Calculations with r2SCAN, carried out in the unnamed plane-wave code, provide the minimum direct gap and mean nearest-neighbour distance of the 10 crystals that contain silicon listed in the table below.

| crystal | structure | minimum direct gap (eV) | mean nearest-neighbour distance (Å) |
|---|---|---|---|
| ZnAu2SiSe4 | I-4 | 0.3 | 2.40 |
| Si7Sn | Pmm2 | 0.6 | 2.38 |
| In2CdSiO6 | R-3 | 2.0 | 1.91 |
| Si2GeN4 | Imma | 2.5 | 1.82 |
| Ge2SiN4 | Pm | 3.4 | 1.78 |
| SiS2 | I-42d | 3.7 | 2.14 |
| SnSiO4 | C222_1 | 3.7 | 1.68 |
| ScGaSi2O7 | C2 | 4.9 | 1.70 |
| Si3N4 | P31c | 5.4 | 1.73 |
| Si3GeO8 | R3m | 5.5 | 1.61 |

On the whole, the mean nearest-neighbour distance is smaller where the minimum direct gap is larger. SiS2 departs from this tendency: its minimum direct gap is larger than that of Si2GeN4 (3.7 eV against 2.5 eV), yet its mean nearest-neighbour distance is larger (2.14 Å against 1.82 Å).